## Crystals of three elements: minimum direct gaps

We calculated the minimum direct gaps of 8 crystals of three elements with vdW-DF-cx, using SIESTA 5.4.2, and list them in the table. The crystal structures had been relaxed beforehand with a different method, HSE06. Unlike the other columns, the mean atomic mass is not calculated but taken from the chemical formula.

```
crystal   structure  mean atomic mass (u)  minimum direct gap (eV)
AlBN2           R3m                 16.45                    3.992
CaGe2O5        C2/c                 33.17                    2.719
ScBN2          P3m1                 20.95                    2.137
SrMg2As2      P-3m1                 57.21                    1.659
CdZnS2        I-42d                 60.48                    1.573
Cd2SeS        I-42d                 83.96                    0.864
GaInP2         P3m1                 61.62                    0.527
CaPb2O5        C2/c                 66.81                    0.481
```

The minimum direct gap ranges from 0.481 eV for CaPb2O5 up to 3.992 eV for AlBN2. On the whole, the minimum direct gap is smaller where the mean atomic mass is higher, although the rule is not strict. Not every pair fits, however. Compared with ScBN2, CaGe2O5 has the higher mean atomic mass, 33.17 u against 20.95 u, and still its minimum direct gap of 2.719 eV is larger than the 2.137 eV of ScBN2.